Runs in VASP 6.6.1 with PBEsol gave the effective electron mass, band gap and mean nearest-neighbour distance of the 7 crystals of space group Cmcm listed in the table. The mean atomic mass was added from the formula and did not come from the calculations.

```
crystal	mean atomic mass (u)	electron mass (mₑ)	band gap (eV)	mean nearest-neighbour distance (Å)
Ca4SbPO	47.0	0.244	0.96	2.596
CsCuCl2	66.8	0.336	2.10	2.536
CaLi2Nb2O7	29.3	0.512	2.00	1.975
Ca3Sn2O7	39.1	0.420	2.53	2.105
Rb2AgSb	100.1	0.441	1.19	3.189
Sb3N5	54.4	0.097	0.31	2.058
Na2CuP	35.1	0.244	0.58	2.575
```

In most cases, a crystal with a larger band gap also showed a larger effective electron mass. One case ran the other way: CsCuCl2, with the larger band gap (2.10 eV against 1.19 eV for Rb2AgSb), had an effective electron mass of 0.336 mₑ, smaller than the 0.441 mₑ of Rb2AgSb. Ca3Sn2O7 and CaLi2Nb2O7 also went against the trend. Ca3Sn2O7 had the larger band gap of the two (2.53 eV against 2.00 eV), but its effective electron mass was smaller, at 0.420 mₑ against 0.512 mₑ for CaLi2Nb2O7. Of the crystals in the table, Ca3Sn2O7 had the largest band gap (2.53 eV) and Sb3N5 the smallest band gap (0.31 eV). For the 3 crystals that contain antimony, the mean band gap came to 0.82 eV. For the remaining crystals it came to 1.80 eV.